This table brings together the c-axis Drude plasma energy and electron–phonon coupling constant of 14 crystals that contain nitrogen. The numbers come from calculations with PBEsol in the unnamed plane-wave code.

```
crystal,c-axis Drude plasma energy (eV),electron–phonon coupling λ
WMoN2 (P3m1),6.3,1.3
ZrHfTiN3 (I4mm),4.4,0.8
TiMoN2 (P-6m2),3.2,0.8
TaMoN (R3m),4.9,0.7
Ta2MoN3 (P-6),4.1,0.7
TiNbCN (R3m),5.2,0.6
Hf2TaN3 (P-6m2),3.4,0.6
TaMo2CN2 (P3m1),3.3,0.6
TiMoN (I-4m2),3.0,0.5
LuZrN2 (R-3m),6.4,0.4
Hf2CN (R-3m),6.7,0.4
ScHfN2 (P4/mmm),6.8,0.4
TiTa2N3 (P-6m2),1.7,0.3
TiMo2CN2 (P-6m2),1.4,0.2
```

ScHfN2 stands out with the highest c-axis Drude plasma energy in the table (6.8 eV), and TiMo2CN2 has the lowest c-axis Drude plasma energy (1.4 eV). In this table, the electron–phonon coupling constant and the c-axis Drude plasma energy show no clear relation to each other. Of all the crystals, 6 contain titanium. Their mean c-axis Drude plasma energy is 3.1 eV, against 5.2 eV for the remaining ones.